This table contains ionisation energy and minimum direct gap of 7 films that contain oxygen, computed at the LDA level with GPAW 26.7.0. The calculations were performed on structures relaxed in advance with PBEsol.

| crystal | crystal structure | film | ionisation energy (eV) | minimum direct gap (eV) |
|---|---|---|---|---|
| MgCu2O3(100) | Pmmn | 4.0 Å | 5.583 | 0.2 |
| K2HgO2(110) | I4/mmm | 8.3 Å | 4.501 | 2.2 |
| CaMgO4(001) | P2_1/c | 10.3 Å | 4.892 | 3.2 |
| BaTa2O6(100) | Pbam | 9.1 Å | 6.152 | 3.4 |
| MgBeO2(11-20) | P3m1 | 13.5 Å | 5.521 | 3.5 |
| LiAlO2(001) | P4_12_12 | 4.7 Å | 6.396 | 3.5 |
| Y2O3(0001) | P-3m1 | 17.3 Å | 6.687 | 4.2 |

The highest ionisation energy in the table is found for Y2O3(0001) (6.687 eV), the lowest for K2HgO2(110) (4.501 eV). In general, the ionisation energy is higher where the minimum direct gap is larger. An exception is seen for CaMgO4(001) and MgCu2O3(100): CaMgO4(001) has the larger minimum direct gap of the two (3.2 eV against 0.2 eV), yet its ionisation energy is lower (4.892 eV against 5.583 eV).